# Films that contain barium: band gap and ionisation energy

This section collects band gap and ionisation energy for 7 films that contain barium. The values are results of HSE06 calculations carried out with VASP 6.6.1.

| crystal | crystal structure | film | band gap (eV) | ionisation energy (eV) |
|---|---|---|---|---|
| BaAgP(11-20) | P6_3/mmc | 11.1 Å | 0.83 | 3.6 |
| BaMg2As2(11-20) | P-3m1 | 6.7 Å | 1.28 | 4.2 |
| Ba2HfSe4(100) | I4/mmm | 12.8 Å | 1.40 | 4.9 |
| BaAgSeF(100) | P4/nmm | 8.6 Å | 2.06 | 4.2 |
| BaTiS4(001) | C2/c | 13.9 Å | 2.32 | 5.8 |
| Ba2Cu2O3(100) | C2/m | 6.5 Å | 3.06 | 4.4 |
| BaNiF6(11-20) | R-3m | 3.7 Å | 4.08 | 10.3 |

When the crystals are compared pairwise, the one with the larger band gap mostly has the higher ionisation energy too. Against this trend, BaAgSeF(100) has a larger band gap than Ba2HfSe4(100) (2.06 eV versus 1.40 eV), and still the ionisation energy of BaAgSeF(100) is lower: 4.2 eV against 4.9 eV. At the upper end of the ionisation energy column stands BaNiF6(11-20) with 10.3 eV. At the lower end stands BaAgP(11-20) with 3.6 eV.